Calculated Debye temperature and formation energy for a set of crystals that contain tungsten

Here are the calculated Debye temperature and formation energy for 6 crystals that contain tungsten, obtained with HSE06 in the unnamed code.

| crystal | structure | elastic Debye temperature (K) | formation energy (eV/atom) |
|---|---|---|---|
| NbWMo2 | P4/mmm | 418.9 | -0.112 |
| Ni4W | I4/m | 429.9 | 0.058 |
| TaW2N3 | R32 | 552.1 | -0.440 |
| WB | I4_1/amd | 583.0 | -0.389 |
| Ta3WN4 | P-6m2 | 591.7 | -0.978 |
| VW2N3 | R32 | 653.5 | -0.528 |

- As a tendency, a higher Debye temperature goes with a lower formation energy.
- Not every pair follows the tendency. Ni4W has a higher Debye temperature than NbWMo2 (429.9 K against 418.9 K), yet its formation energy of 0.058 eV/atom is higher than the -0.112 eV/atom of NbWMo2.
- For WB and Ta3WN4, the Debye temperature hardly differs (583.0 K, 591.7 K), while the formation energy does (-0.389 eV/atom, -0.978 eV/atom).